This table holds band gaps for 10 crystals that contain gallium. The values come from HSEsol calculations in VASP. All calculations use structures relaxed earlier with PBE. Mean atomic mass comes from the formula, not from the calculations.

| crystal | band gap (eV) | mean atomic mass (u) |
|---|---|---|
| AlGaInAs3 (Imm2) | 1.010 | 72.72 |
| GaCuSe2 (I-42d) | 1.026 | 72.80 |
| Ga2S3 (R-3c) | 1.151 | 47.13 |
| Sc4GaN5 (R-3m) | 1.155 | 31.96 |
| Ga3As2P (P3m1) | 1.288 | 65.00 |
| GaAlAs2 (R3m) | 1.403 | 61.64 |
| GaInO3 (R3c) | 3.034 | 46.51 |
| ScGaN2 (P3m1) | 3.260 | 35.67 |
| AlGaO3 (Cm) | 4.761 | 28.94 |
| ScAlGa2O6 (R3) | 5.348 | 30.74 |

Band gap and mean atomic mass mostly move in opposite directions here. Ga3As2P runs against this: its band gap is larger than that of Ga2S3 (1.288 eV against 1.151 eV), but its mean atomic mass is higher (65.00 u against 47.13 u). GaAlAs2 and Sc4GaN5 also deviate. The band gap of GaAlAs2 is larger (1.403 eV against 1.155 eV), but its mean atomic mass, 61.64 u, is higher than the 31.96 u of Sc4GaN5. ScAlGa2O6 has the largest band gap in the table (5.348 eV), and AlGaInAs3 has the smallest (1.010 eV).